The table lists the lattice parameter c, c-axis product of resistivity and mean free path and Drude plasma energy of 8 crystals of the WC type that contain silver, as calculated at the PBEsol level with VASP.

```
crystal	c (Å)	c-axis product of resistivity and mean free path (×10⁻¹⁶ Ω m²)	Drude plasma energy (eV)
AgIr	4.76	13.71	6.104
AgPt	4.75	12.85	7.083
AgPd	4.62	12.77	6.440
AlAg	4.38	11.86	6.778
InAg	4.56	11.62	7.608
AgSb	4.53	11.24	8.409
GaAg	4.35	10.24	7.702
CuAg	4.34	8.21	8.604
```

- Of all entries, CuAg has the highest Drude plasma energy and AgIr the lowest, with 8.604 eV and 6.104 eV respectively.
- Where the c-axis product of resistivity and mean free path is larger, the Drude plasma energy is mostly lower.
- Not every pair fits. For AgPt the c-axis product of resistivity and mean free path is 12.85 ×10⁻¹⁶ Ω m² and the Drude plasma energy is 7.083 eV. For AgPd they are 12.77 ×10⁻¹⁶ Ω m² and 6.440 eV. The Drude plasma energy of AgPt is higher, although its c-axis product of resistivity and mean free path is larger.
- Descending one group in the series AlAg 6.778 eV, GaAg 7.702 eV, InAg 7.608 eV, with all other elements unchanged, the Drude plasma energy is not altered in a consistent direction.